# Calculated electron affinity and ionisation energy of films with (010) faces that contain phosphorus

For 9 films with (010) faces that contain phosphorus, the table lists electron affinity and ionisation energy. These are calculated values, obtained with LDA in CP2K. These calculations start from structures relaxed earlier with PBEsol.

| crystal | crystal structure | film | electron affinity (eV) | ionisation energy (eV) |
|---|---|---|---|---|
| Al6As5P(010) | Cm | 6.0 Å | 5.170 | 5.5 |
| Ag3SnP7(010) | P2_1/m | 11.0 Å | 5.146 | 5.3 |
| Al2B3P5(010) | Cm | 6.8 Å | 4.916 | 5.7 |
| Ga2InAsP2(010) | Imm2 | 12.0 Å | 4.595 | 5.1 |
| Al2In2As3P(010) | Cm | 10.3 Å | 4.421 | 5.3 |
| In3Sb2P(010) | Imm2 | 13.4 Å | 4.400 | 4.7 |
| Al2GaIn3As3P3(010) | Cm | 18.4 Å | 4.267 | 5.3 |
| Ga3In2As3P2(010) | Imm2 | 8.1 Å | 4.217 | 5.0 |
| Ga2In2BiP3(010) | Cm | 8.2 Å | 4.021 | 5.0 |

If you compare two crystals, the one with the larger electron affinity usually has the higher ionisation energy as well. Ga2InAsP2(010) has a larger electron affinity than Al2GaIn3As3P3(010) (4.595 eV against 4.267 eV), but its ionisation energy, 5.1 eV, is lower than that of Al2GaIn3As3P3(010), 5.3 eV. If you take the 6 crystals that contain indium, their mean electron affinity comes to 4.320 eV, against 5.077 eV for the remainder.